### Calculated ionisation energy, surface energy and band gap of films that contain potassium

This table lists 14 films that contain potassium together with their ionisation energy, surface energy and band gap, each computed with PBE as implemented in GPAW 26.7.0.

```
crystal             crystal structure    film  ionisation energy (eV)  surface energy (J/m²)  band gap (eV)
CsKPtBr3Cl3(11-20)                R3m   7.5 Å                   6.609                    0.1            1.9
KSbSe2(001)                      P2/c   6.3 Å                   4.906                    0.1            1.1
KI(001)                     rock salt  10.8 Å                   5.697                    0.1            3.8
CsKTe3(110)                    Cmc2_1   6.9 Å                   4.286                    0.1            1.1
Cs2KScCl6(110)                  Fm-3m   7.8 Å                   6.455                    0.2            4.1
RbKAu2(110)                   Heusler   8.7 Å                   3.614                    0.2            0.7
KAlF4(100)                      I-4m2  11.0 Å                   8.820                    0.2            6.2
K3P(0001)                    P6_3/mmc  20.3 Å                   2.101                    0.2            0.2
KIn2AgSe2(11-20)                P-3m1   4.1 Å                   4.300                    0.2            0.9
RbKH2(11-20)                     R-3m   4.1 Å                   3.425                    0.2            2.4
KNaCl2(11-20)                    R-3m   6.4 Å                   5.812                    0.3            4.1
K2Pb2SbP(11-20)                  P3m1   4.4 Å                   3.542                    0.3            0.8
K2PdC2(11-20)                   P-3m1  10.4 Å                   2.626                    0.3            1.2
K5Br2Cl3(100)                    C2/m   6.6 Å                   5.345                    0.4            3.2
```

Across the table, the band gap spans from 0.2 eV in K3P(0001) up to 6.2 eV in KAlF4(100). In broad terms, the band gap tends to be larger where the ionisation energy is higher. One exception is KIn2AgSe2(11-20) relative to RbKH2(11-20). The ionisation energy is 4.300 eV for KIn2AgSe2(11-20) and 3.425 eV for RbKH2(11-20), but the band gap of KIn2AgSe2(11-20), 0.9 eV, is smaller than the 2.4 eV of RbKH2(11-20).